We ran PBEsol calculations in the unnamed plane-wave code for 11 crystals that contain oxygen, and the table shows the resulting shear modulus, effective electron mass, elastic constant C12 and transverse speed of sound. These calculations cover properties, not whether a crystal can be made, and some of the crystals listed are purely hypothetical.

| crystal | structure | shear modulus (GPa) | electron mass (mₑ) | C12 (GPa) | transverse speed of sound (km/s) |
|---|---|---|---|---|---|
| SrCaSn2O6 | P4/mmm | 89 | 0.210 | 84.01 | 3.9 |
| Ca2SiGeO6 | Fm-3m | 142 | 0.304 | 136.55 | 5.5 |
| ScAlGa2O6 | R3 | 95 | 0.360 | 173.31 | 4.3 |
| Si2Sb2O7 | Fd-3m | 95 | 0.382 | 153.50 | 4.0 |
| KLiO | I4/mmm | 10 | 0.491 | 26.04 | 2.4 |
| ZrHfGe2O8 | I-4m2 | 87 | 0.496 | 80.13 | 3.7 |
| Y3AlO6 | R3 | 70 | 0.537 | 147.81 | 3.7 |
| KAgO | I4/mmm | 14 | 0.546 | 28.03 | 1.8 |
| MgRh2O4 | spinel | 50 | 0.575 | 158.99 | 2.8 |
| Li7SbO6 | R3 | 57 | 0.651 | 57.66 | 4.1 |
| PbSb2O6 | R3 | 27 | 1.045 | 48.65 | 2.0 |

As a rule of thumb for this set, the higher the elastic constant C12, the higher the shear modulus, with some exceptions. An example that goes the other way: the elastic constant C12 of MgRh2O4 (158.99 GPa) is higher than that of SrCaSn2O6 (84.01 GPa), and still MgRh2O4 has a lower shear modulus, 50 GPa compared with 89 GPa. Among the crystals in the table, ScAlGa2O6 has the highest elastic constant C12 at 173.31 GPa, and KLiO has the lowest at 26.04 GPa.